Sheets that contain sulfur: electron affinity and minimum direct gap

Below you will find 7 sheets that contain sulfur. Their electron affinity and minimum direct gap were computed with PBE+D3 in SIESTA.

| crystal | form | electron affinity (eV) | minimum direct gap (eV) |
|---|---|---|---|
| Sb2S3 | 2 layers | 5.192 | 0.5 |
| Bi2S3 | parallel, S over a deeper S | 5.487 | 0.7 |
| LaBiS2O | single layer | 4.345 | 0.9 |
| In2S3 | single layer | 5.717 | 1.2 |
| ZnGa2S4 | single layer | 3.845 | 1.4 |
| GaS | 2 layers | 3.655 | 2.2 |
| SiS2 | single layer | 3.065 | 3.3 |

The largest minimum direct gap in the table belongs to SiS2 (3.3 eV). The smallest minimum direct gap belongs to Sb2S3 (0.5 eV). Crystals with a larger minimum direct gap tend to have a smaller electron affinity, though not in every case. An example that breaks the pattern: In2S3 (minimum direct gap 1.2 eV, electron affinity 5.717 eV) and Sb2S3 (minimum direct gap 0.5 eV, electron affinity 5.192 eV). Although the minimum direct gap of In2S3 is larger, its electron affinity is larger.